Listed below are 6 crystals that contain yttrium together with their density, minimum direct gap, effective hole mass and elastic constant C11, each obtained from a PBEsol calculation in SIESTA 5.4.2.

| crystal | structure | density (g/cm³) | minimum direct gap (eV) | hole mass (mₑ) | C11 (GPa) |
|---|---|---|---|---|---|
| YAlN2 | P4/mmm | 4.972 | 0.4 | 0.204 | 383 |
| YScInN3 | I4mm | 6.238 | 0.6 | 0.360 | 337 |
| YAlN2 | R-3m | 5.256 | 2.0 | 0.442 | 357 |
| Cs2YAgCl6 | Fm-3m | 3.795 | 4.1 | 0.819 | 52 |
| LuYO3 | P3m1 | 8.002 | 4.2 | 0.853 | 261 |
| YGaN2 | P-4m2 | 5.292 | 1.7 | 1.381 | 216 |

There is a general tendency for the effective hole mass to be smaller where the elastic constant C11 is higher, although the pattern is not strict. YAlN2 (R-3m) and YScInN3 illustrate an exception: the elastic constant C11 of YAlN2 (R-3m) (357 GPa) is higher than that of YScInN3 (337 GPa), but the effective hole mass of YAlN2 (R-3m) (0.442 mₑ) is larger than that of YScInN3 (0.360 mₑ).